For 10 crystals that contain mercury, the table gives the Poisson's ratio and mean nearest-neighbour distance as calculated with Stillinger-Weber in LAMMPS 22 Jul 2025. Only the formula is needed for the mean atomic mass, so it does not depend on the calculations.

| crystal | structure | mean atomic mass (u) | Poisson's ratio | mean nearest-neighbour distance (Å) |
|---|---|---|---|---|
| ZnHg2Te3 | Imm2 | 141.56 | 0.343 | 2.70 |
| Zn3CdHg2Te6 | Cm | 122.94 | 0.330 | 2.69 |
| Cd4Hg2Te3Se3 | P3m1 | 122.54 | 0.303 | 2.67 |
| Hg7Te5S2 | Cm | 150.45 | 0.351 | 2.66 |
| Cd4HgSe5 | I-4m2 | 104.51 | 0.273 | 2.62 |
| Hg5Se4S | I-4m2 | 135.09 | 0.339 | 2.61 |
| Hg4TeSe2S | Amm2 | 140.00 | 0.344 | 2.61 |
| Zn4Hg2Te3Se3 | P3m1 | 106.87 | 0.334 | 2.54 |
| Zn2Cd3HgSe6 | Cm | 95.20 | 0.288 | 2.52 |
| Zn3CdHg2S6 | P1 | 75.17 | 0.341 | 2.39 |

In most cases, a crystal with a higher mean atomic mass also has a higher Poisson's ratio. Against this tendency, Cd4Hg2Te3Se3 has a higher mean atomic mass than Zn3CdHg2S6 (122.54 u against 75.17 u) and still a lower Poisson's ratio (0.303 against 0.341). Averaged over the 5 crystals that contain cadmium, the Poisson's ratio is 0.307, compared with 0.342 for the rest. Of all the crystals listed, Hg7Te5S2 has the highest Poisson's ratio (0.351) and Cd4HgSe5 the lowest (0.273).